The following table contains the volume per atom and density of states near the Fermi level of 11 crystals that contain platinum. These values were obtained by calculation with PBEsol, run in VASP.

<table>
<tr><th>crystal</th><th>structure</th><th>volume per atom (Å³)</th><th>DOS within 0.2 eV of the Fermi level (states/eV per atom)</th></tr>
<tr><td>PdPtIr2Si4</td><td>Pm</td><td>14.462</td><td>0.2</td></tr>
<tr><td>PdPt5Ge3</td><td>Amm2</td><td>15.094</td><td>0.2</td></tr>
<tr><td>Co2PtIrSi4</td><td>Pm</td><td>12.985</td><td>0.3</td></tr>
<tr><td>CoNi2Pt2Si4</td><td>P3m1</td><td>13.738</td><td>0.5</td></tr>
<tr><td>ZrNiPt2Si4</td><td>Pm</td><td>15.212</td><td>0.5</td></tr>
<tr><td>AgPt2AsO4</td><td>Immm</td><td>12.479</td><td>0.7</td></tr>
<tr><td>Ag2Pt3</td><td>C2/m</td><td>15.544</td><td>0.8</td></tr>
<tr><td>CoCuPt2</td><td>I-4m2</td><td>13.157</td><td>1.0</td></tr>
<tr><td>CoPt</td><td>R-3m</td><td>13.050</td><td>1.0</td></tr>
<tr><td>CuPtIr</td><td>P3m1</td><td>13.647</td><td>1.3</td></tr>
<tr><td>Pt3Ir</td><td>P-6m2</td><td>14.873</td><td>1.8</td></tr>
</table>

Across these crystals, the volume per atom varied without any evident pattern with respect to the density of states near the Fermi level. Splitting the table gave a mean volume per atom of 13.232 Å³ for the 4 crystals that contain cobalt and of 14.473 Å³ for the others. The largest volume per atom in the table was that of Ag2Pt3 (15.544 Å³), and the smallest was that of AgPt2AsO4 (12.479 Å³).